For 7 crystals that contain tellurium, the density of states near the Fermi level and volume per atom given here come from LDA calculations run in Quantum ESPRESSO 7.5. Mean atomic masses are taken from the formulas, not from the calculations.

| crystal | structure | DOS within 0.2 eV of the Fermi level (states/eV per atom) | volume per atom (Å³) | mean atomic mass (u) |
|---|---|---|---|---|
| Hg2TeS | R3m | 0.10 | 28.99 | 140.21 |
| HfSnTe4 | P-3m1 | 0.36 | 29.08 | 134.60 |
| SnTeSe | P3m1 | 0.49 | 26.24 | 108.43 |
| Ga3Te | Fm-3m | 0.53 | 20.64 | 84.19 |
| TaWTeS3 | P3m1 | 0.53 | 18.85 | 98.09 |
| HgTe | NiAs type | 0.44 | 26.76 | 164.09 |
| MnCdTe2 | P-3m1 | 0.68 | 23.94 | 105.64 |

Among these crystals, the largest volume per atom belongs to HfSnTe4 and the smallest volume per atom to TaWTeS3. As a rule, though not strictly, the volume per atom falls as the density of states near the Fermi level rises in this table. The tendency does not hold for MnCdTe2 and TaWTeS3. With a higher density of states near the Fermi level (0.68 states/eV per atom against 0.53 states/eV per atom), MnCdTe2 still has a larger volume per atom (23.94 Å³ against 18.85 Å³).